## Computed maximum gap near the Fermi level and distance to the site's neighbours for point defects in crystals that contain selenium

Using tblite at the GFN1-xTB level, the maximum gap near the Fermi level and distance to the site's neighbours were worked out for 12 point defects in crystals that contain selenium, as the table shows.

\begin{tabular}{lrrrr}
\hline
crystal & crystal structure & defect & max. gap near the Fermi level (eV) & mean distance to neighbours (Å) \\
\hline
WMo2Se6 & Cm & S-doped, cell of 27 atoms & 1.21 & 2.434 \\
W3MoSe4S4 & P-6m2 & As-doped, cell of 36 atoms & 1.09 & 2.611 \\
WMoSe2S2 & P3m1 & Cl-doped, +1.5\% biaxial strain in the (0001) plane, cell of 24 atoms & 1.01 & 2.531 \\
WMo3Se3S5 & Pm & As-doped, cell of 24 atoms & 0.99 & 2.588 \\
PtSeS & – & Bi-doped, sheet, cell of 36 atoms & 0.97 & 2.708 \\
MoSe2 & R3m & P-doped, −0.75\% biaxial strain in the (0001) plane, cell of 36 atoms & 0.92 & 2.513 \\
W3MoSe3S5 & Cm & As-doped, cell of 24 atoms & 0.91 & 2.540 \\
W2SeS3 & P3m1 & 12.5\% V & 0.60 & 2.380 \\
WSe2 & P6\_3/mmc & P-doped, cell of 24 atoms & 0.60 & 2.444 \\
W4SeS7 & Pm & 14.3\% P & 0.57 & 2.472 \\
W4Se7S & P3m1 & As-doped, cell of 36 atoms & 0.47 & 2.531 \\
W2Mo2SeS7 & Cm & Cl-doped, cell of 24 atoms & 0.33 & 2.729 \\
\hline
\end{tabular}

The maximum gap near the Fermi level ranged from 0.33 eV for Cl-doped W2Mo2SeS7 to 1.21 eV for S-doped WMo2Se6. Across these crystals, the distance to the site's neighbours and the maximum gap near the Fermi level appeared to vary independently. The distance to the site's neighbours hardly separated S-doped WMo2Se6 from P-doped WSe2 (2.434 Å against 2.444 Å). The maximum gap near the Fermi level did, at 1.21 eV against 0.60 eV.